The table lists the distance to the site's neighbours and maximum gap near the Fermi level of 13 antimony-doped crystals. All values were calculated with PBE+D3(BJ) in VASP.

```
crystal    crystal structure                      defect  mean distance to neighbours (Å)  max. gap near the Fermi level (eV)
WMoSe4                 P-3m1  Sb-doped, cell of 36 atoms                            2.744                               0.581
Mo3TeSe4S                 Cm  Sb-doped, cell of 27 atoms                            2.708                               0.522
Hg3AsSe4I             P6_3mc  Sb-doped, cell of 36 atoms                            2.755                               0.305
AlAsSe2S2                P-4  Sb-doped, cell of 24 atoms                            2.469                               1.242
W2SeS3                   R3m  Sb-doped, cell of 24 atoms                            2.740                               0.708
WS2                 P6_3/mmc  Sb-doped, cell of 24 atoms                            2.531                               0.314
MoTeSe                 P-6m2  Sb-doped, cell of 24 atoms                            2.775                               0.275
InS                      R3m  Sb-doped, cell of 28 atoms                            2.768                               0.260
ZrSe2              CdI2 type  Sb-doped, cell of 27 atoms                            2.789                               0.233
Mo4Se7S                 P3m1  Sb-doped, cell of 36 atoms                            2.754                               0.539
Al2SeS                 P-6m2  Sb-doped, cell of 32 atoms                            2.682                               0.414
Hg2SiO4                 Fddd  Sb-doped, cell of 28 atoms                            1.932                               0.638
WMo3Se4S4                R3m  Sb-doped, cell of 24 atoms                            2.738                               0.502
```

Crystals with a larger maximum gap near the Fermi level tend to have a smaller distance to the site's neighbours. The trend is not strict. The trend does not hold for Sb-doped WMoSe4 and Sb-doped WS2. Sb-doped WMoSe4 has a larger maximum gap near the Fermi level than Sb-doped WS2 (0.581 eV and 0.314 eV). Its distance to the site's neighbours of 2.744 Å is still larger than the 2.531 Å of Sb-doped WS2. The maximum gap near the Fermi level of Sb-doped AlAsSe2S2 is the largest in this set, at 1.242 eV. At the other end, Sb-doped ZrSe2 has a maximum gap near the Fermi level of 0.233 eV.